Table entries give the density of states near the Fermi level and net spin moment per atom for 6 films with (110) faces. These values come from optB88-vdW calculations carried out in SIESTA. The geometries used here come from an earlier relaxation with PBE.

\begin{tabular}{lrrrr}
\hline
crystal & crystal structure & film & DOS within 0.2 eV of the Fermi level (states/eV per atom) & net moment per atom (μB) \\
\hline
Fe(110) & bcc & 16.0 Å & 1.05 & 2.314 \\
MnAl2Cu(110) & P4/mmm & 8.0 Å & 0.59 & 0.654 \\
FeRh(110) & CsCl type & 4.3 Å & 0.82 & 2.135 \\
Al2CoRh(110) & P4/mmm & 10.4 Å & 0.53 & 0.023 \\
Co2RhRu(110) & P4/mmm & 7.4 Å & 1.72 & 0.724 \\
MnFeNi2(110) & Pmmm & 8.3 Å & 0.75 & 1.968 \\
\hline
\end{tabular}

The net spin moment per atom ranges from 0.023 μB for Al2CoRh(110) to 2.314 μB for Fe(110). The table shows a tendency for the net spin moment per atom to grow as the density of states near the Fermi level grows. The tendency does not hold for Co2RhRu(110) and FeRh(110). Of the two, Co2RhRu(110) has the higher density of states near the Fermi level, at 1.72 states/eV per atom compared with 0.82 states/eV per atom. Its net spin moment per atom, however, is smaller: 0.724 μB compared with 2.135 μB. The 3 crystals that contain iron have a mean net spin moment per atom of 2.139 μB. For the others, the mean is 0.467 μB.